### A table of shear modulus, density of states near the Fermi level, minimum optical phonon frequency and transverse speed of sound for crystals of three elements

The table below gives the shear modulus, density of states near the Fermi level, minimum optical phonon frequency and transverse speed of sound for 19 crystals of three elements. All numbers come from PBEsol calculations run in the unnamed plane-wave code.

```
crystal,structure,shear modulus (GPa),DOS within 0.2 eV of the Fermi level (states/eV per atom),min. optical phonon at Γ (cm⁻¹),transverse speed of sound (km/s)
CdSn4Te5,I4,24.13,0.1,16.91,1.89
Cu2AuSn,Amm2,23.49,0.3,39.26,1.41
Ta5W4Mo,P4/mmm,81.75,0.7,42.20,2.16
AlCo2Ag,P4/mmm,67.96,1.2,87.35,2.85
AlCu2Mo3,P4/mmm,58.42,0.6,91.35,2.57
Pt3Ru3W2,P-6m2,158.70,0.6,94.20,2.96
CaCu2Sn2,C2/m,31.20,0.4,98.04,2.19
Y3InO,Pm-3m,52.94,0.6,114.50,2.90
NiIrSi2,Pmc2_1,78.51,0.3,121.51,2.83
Ta2SiGe,Pmm2,55.33,0.4,124.41,2.15
VWC2,P-4m2,57.81,0.6,127.59,2.53
VCo2Si2,I4/mmm,81.68,0.7,133.12,3.63
Sc3GaO,Pm-3m,75.02,0.6,148.49,4.04
TiCo6Mo,P-6m2,141.27,0.9,149.18,3.88
ScVSi4,F222,103.93,0.4,158.12,5.04
ZrTiSi,P-62m,88.31,0.7,163.32,4.05
TiTaN,P3m1,130.97,0.3,165.24,3.50
VWN2,P-6m2,246.48,0.5,214.95,4.57
Zr2BC,P-3m1,113.24,0.4,217.67,4.23
```

The highest transverse speed of sound in the table belongs to ScVSi4 (5.04 km/s). The lowest transverse speed of sound belongs to Cu2AuSn (1.41 km/s). Crystals with a higher minimum optical phonon frequency tend to have a higher transverse speed of sound as well. This is a general trend and not a strict rule. Comparing Ta2SiGe and AlCo2Ag shows an exception. The minimum optical phonon frequency is higher for Ta2SiGe (124.41 cm⁻¹) than for AlCo2Ag (87.35 cm⁻¹). The transverse speed of sound, however, is lower for Ta2SiGe (2.15 km/s) than for AlCo2Ag (2.85 km/s). VWC2 and Pt3Ru3W2 also do not follow the tendency. Of the two, VWC2 has the higher minimum optical phonon frequency, 127.59 cm⁻¹ compared with 94.20 cm⁻¹. Its transverse speed of sound, however, is lower. It is 2.53 km/s for VWC2 and 2.96 km/s for Pt3Ru3W2. I split the table into two groups. The 3 crystals that contain tin have a mean transverse speed of sound of 1.83 km/s. For the rest, the mean is 3.37 km/s.